## Computed values: band gaps of crystals that contain fluorine

ABINIT was used with G0W0@PBE to calculate the band gaps of 9 crystals that contain fluorine. The table gives the results. All structures had first been relaxed with PBE. The mean atomic mass is not a calculated result. It follows from the formula.

| crystal | structure | band gap (eV) | mean atomic mass (u) |
|---|---|---|---|
| La2AsClF2 | P4mm | 0.827 | 71 |
| BaClF | P4/nmm | 8.199 | 64 |
| CsCdF3 | cubic perovskite | 6.006 | 60 |
| TaO2F | P4/mmm | 3.135 | 58 |
| YTaN2F2 | P-4m2 | 3.163 | 56 |
| CdF2 | fluorite | 5.302 | 50 |
| YF3 | Fm-3m | 8.921 | 36 |
| KCaF3 | cubic perovskite | 9.757 | 27 |
| CaF2 | Pmc2_1 | 10.019 | 26 |

In band gap, CaF2 leads the table with 10.019 eV. La2AsClF2 comes last with 0.827 eV. Where the mean atomic mass is higher, the band gap is mostly smaller. BaClF is an exception. Its mean atomic mass is higher than that of YTaN2F2, 64 u against 56 u. Yet its band gap is larger, 8.199 eV against 3.163 eV.